How films with (001) faces that contain oxygen differ in ionisation energy, minimum direct gap and electron affinity

The table below lists the ionisation energy, minimum direct gap and electron affinity of 10 films with (001) faces that contain oxygen, all calculated with PBEsol in Quantum ESPRESSO.

```
crystal          crystal structure                     film  ionisation energy (eV)  minimum direct gap (eV)  electron affinity (eV)
ZnSn2O5(001)                  Cmcm                   10.3 Å                   6.640                      0.9                     5.8
Ta2O5(001)                    C2/c                    8.0 Å                   8.354                      3.0                     5.4
Zr3Hf3S4O8(001)                  –    8 Å, S at the surface                   6.904                      2.0                     4.9
Zr3Sn2O10(001)                   –   8 Å, Sn at the surface                   6.166                      1.6                     4.5
Mg2Cd3O5(001)                    –  12 Å, Mg at the surface                   4.940                      1.4                     4.4
MgNb2O5(001)                  Cmcm                    9.8 Å                   4.691                      0.5                     4.2
HfTiO4(001)                   P2/c                    5.1 Å                   6.090                      2.9                     3.1
MgO(001)                         –   8 Å, Mg at the surface                   5.287                      3.6                     1.6
CaO(001)                 rock salt                    7.2 Å                   4.106                      2.9                     1.2
La2SO6(001)                   C2/c                   15.9 Å                   4.916                      4.2                     1.0
```

Looking at ionisation energy alone, Ta2O5(001) leads with 8.354 eV, and CaO(001) trails with 4.106 eV. By and large, the higher the ionisation energy, the larger the electron affinity. Not every pair fits. With an ionisation energy of 6.090 eV, HfTiO4(001) is ahead of Mg2Cd3O5(001) at 4.940 eV, but its electron affinity of 3.1 eV is smaller than the 4.4 eV of Mg2Cd3O5(001).